## On the substitution energy, distance to the site's neighbours and change in volume per atom of point defects in crystals that contain thorium

What follows is a table of 9 point defects in crystals that contain thorium together with their substitution energy, distance to the site's neighbours and change in volume per atom. The values are not measured but calculated, using r2SCAN as implemented in the unnamed code.

| crystal | crystal structure | defect | substitution energy (eV) | mean distance to neighbours (Å) | change in volume (%) |
|---|---|---|---|---|---|
| ThAl8Pd4 | I4/mmm | Fe-doped, cell of 26 atoms | 1.664 | 2.604 | -1.508 |
| ThAl2Au2 | P4/nmm | Cu-doped, cell of 30 atoms | 0.959 | 2.463 | -0.942 |
| ThSiO4 | I4_1/amd | Y-doped, cell of 48 atoms | 3.690 | 2.388 | -0.932 |
| ThTi2O6 | C2/c | Mn-doped, cell of 36 atoms | 3.918 | 1.899 | -0.629 |
| Th2Ga | I4/mcm | Zn-doped, cell of 24 atoms | 0.795 | 3.138 | -0.408 |
| ThIr3B2 | P6/mmm | Ru-doped, cell of 36 atoms | 0.239 | 2.258 | -0.168 |
| ThSiS | I4/mmm | Ge-doped, cell of 30 atoms | -0.263 | 2.951 | 0.251 |
| ThRhSi3 | I4mm | Al-doped, cell of 25 atoms | -0.250 | 2.528 | 0.635 |
| ThCu2Si2 | I4/mmm | Sr-doped, cell of 25 atoms | 0.811 | 3.183 | 0.648 |

Of the crystals listed, Sr-doped ThCu2Si2 has the largest change in volume per atom, 0.648 %, and Fe-doped ThAl8Pd4 the smallest, at -1.508 %. A tendency can be seen between the two properties, in that a larger change in volume per atom usually comes with a lower substitution energy. Compare Mn-doped ThTi2O6 and Fe-doped ThAl8Pd4. Although the change in volume per atom of Mn-doped ThTi2O6 is larger (-0.629 % against -1.508 %), its substitution energy (3.918 eV) is higher than the 1.664 eV of Fe-doped ThAl8Pd4. A mean change in volume per atom of 0.150 % is found for the 4 crystals that contain silicon, and of -0.731 % for the rest. With respect to change in volume per atom, Cu-doped ThAl2Au2 and Y-doped ThSiO4 are almost alike, at -0.942 % and -0.932 %, yet the substitution energy is 0.959 eV for the one and 3.690 eV for the other.